# Computed maximum zone-centre phonon frequency without LO shift, Debye temperature and Young's modulus across crystals that contain antimony

Calculated with MACE-MPA-0 in MACE 0.3.16, the maximum zone-centre phonon frequency without LO shift, Debye temperature and Young's modulus of 18 crystals that contain antimony are collected in the table below.

```
crystal,"max. phonon at Γ, no LO shift (cm⁻¹)",elastic Debye temperature (K),Young's modulus (GPa)
SnSb7 (R3m),156.9,133.52,27.34
Ca2Ag2SbAs (Pmm2),184.8,209.09,47.94
Na4PtRuSb4 (C2/m),188.4,159.19,29.80
Cu12Sn3Sb (Pmm2),190.4,256.22,84.03
Ge3Sb4 (P31c),196.0,118.49,18.27
HoScSb2 (R-3m),213.9,262.08,97.75
Zn3Sb2P4 (P-43m),249.8,154.08,21.42
Al2SbAs (P-4m2),310.4,299.02,73.39
Ni4Sb3S5 (R3),311.2,350.05,117.01
NaLiNbSbS6 (R3),335.5,219.27,28.44
Al2SbP (P-4m2),360.3,359.41,89.13
ZnSiSbP (I2_12_12_1),378.8,281.51,67.42
Al2Ga2SbP3 (Pm),414.8,374.75,98.28
Cs2NbSbO6 (P4/mmm),585.6,498.85,218.10
PbSbAsO6 (P312),656.2,370.26,122.21
Al6SbN5 (Cm),739.8,517.36,127.38
GaSbO4 (P3_121),792.5,220.12,31.68
ZnCdSb2O7 (Imma),825.1,506.77,206.03
```

- Of all entries, ZnCdSb2O7 reaches the highest maximum zone-centre phonon frequency without LO shift (825.1 cm⁻¹) and SnSb7 the lowest (156.9 cm⁻¹).
- In most pairs, the crystal with the higher maximum zone-centre phonon frequency without LO shift also has the higher Debye temperature.
- The tendency fails for GaSbO4 and Al2SbP. Although GaSbO4 has the higher maximum zone-centre phonon frequency without LO shift, 792.5 cm⁻¹ against 360.3 cm⁻¹, its Debye temperature of 220.12 K is lower than the 359.41 K of Al2SbP.
- Of the crystals listed, 4 contain oxygen. Their mean maximum zone-centre phonon frequency without LO shift is 714.9 cm⁻¹, while that of the others is 302.2 cm⁻¹.